## Calculated minimum direct gap and density of crystals of space group P3m1 that contain arsenic

This table summarises the minimum direct gap and density of 18 crystals of space group P3m1 that contain arsenic. The values are not measured but were calculated with LDA in CP2K 2026.2.

| crystal | minimum direct gap (eV) | density (g/cm³) |
|---|---|---|
| Al4AsP3 | 2.001 | 2.8 |
| Al3AsP2 | 2.412 | 2.9 |
| Al2AsP | 1.938 | 3.1 |
| Al5GaAs3P3 | 1.507 | 3.4 |
| Al4As3P | 1.804 | 3.5 |
| Al4SbAs2P | 0.584 | 3.7 |
| ScAlAs2 | 1.595 | 3.7 |
| Al6SbAs5 | 0.934 | 3.9 |
| Al5GaAs6 | 1.343 | 4.1 |
| Al2In2AsP3 | 1.292 | 4.1 |
| AlIn2AsP2 | 0.620 | 4.5 |
| Al2GaB3As6 | 0.197 | 4.8 |
| CaMg2BiAs | 0.621 | 4.9 |
| AlGaSbAs | 0.334 | 4.9 |
| Ga2AsP | 0.807 | 4.9 |
| GaIn2AsP2 | 0.318 | 5.0 |
| Zn2AsI | 0.227 | 5.3 |
| Ga2BAs3 | 0.187 | 5.4 |

The density is highest for Ga2BAs3, at 5.4 g/cm³, and lowest for Al4AsP3, at 2.8 g/cm³. As a rule, though with some exceptions, the crystals with a larger minimum direct gap are those with a lower density. One departure concerns Al5GaAs6 and Al4SbAs2P. With a minimum direct gap of 1.343 eV, Al5GaAs6 exceeds Al4SbAs2P (0.584 eV), while its density, at 4.1 g/cm³, is higher than that of Al4SbAs2P, at 3.7 g/cm³. The 13 crystals that contain aluminium have a mean density of 3.8 g/cm³, compared with 5.1 g/cm³ for the remainder. These calculations leave open whether each crystal can be prepared. Some of the structures considered are known only on paper.